The Debye temperature and entropy at 298 K of crystals of space group I-4m2 that contain phosphorus

This table brings together 17 crystals of space group I-4m2 that contain phosphorus and their Debye temperature and entropy at 298 K. The numbers come from PET-OMAD-S calculations run in UPET 0.3.1.

| crystal | elastic Debye temperature (K) | entropy at 298 K (J/(K·mol of atoms)) |
|---|---|---|
| YScP2O8 | 624.1 | 15 |
| Al2BAsP2 | 499.7 | 21 |
| Al2GaAsP2 | 413.4 | 26 |
| Al3As2P | 398.6 | 26 |
| In2BP3 | 348.7 | 26 |
| AlGa2AsP2 | 390.2 | 27 |
| Al2InAsP2 | 356.8 | 28 |
| Ga2InP3 | 342.1 | 29 |
| Ga3AsP2 | 366.4 | 29 |
| Al2InSbP2 | 321.9 | 29 |
| AlGa2SbP2 | 338.3 | 29 |
| Al3Sb2P | 321.9 | 30 |
| In3P2N | 303.7 | 30 |
| GaIn2P3 | 315.6 | 31 |
| GaIn2AsP2 | 286.9 | 33 |
| In3SbP2 | 232.1 | 37 |
| In3As2P | 246.9 | 37 |

Looking down the Debye temperature column, the largest value belongs to YScP2O8 (624.1 K) and the smallest to In3SbP2 (232.1 K). On the whole, crystals with a higher Debye temperature have a lower entropy at 298 K, though not every pair follows this. Not all crystals follow this pattern. The Debye temperature is higher for AlGa2AsP2 (390.2 K) than for In2BP3 (348.7 K), whereas the entropy at 298 K of AlGa2AsP2 (27 J/(K·mol of atoms)) is higher than that of In2BP3 (26 J/(K·mol of atoms)).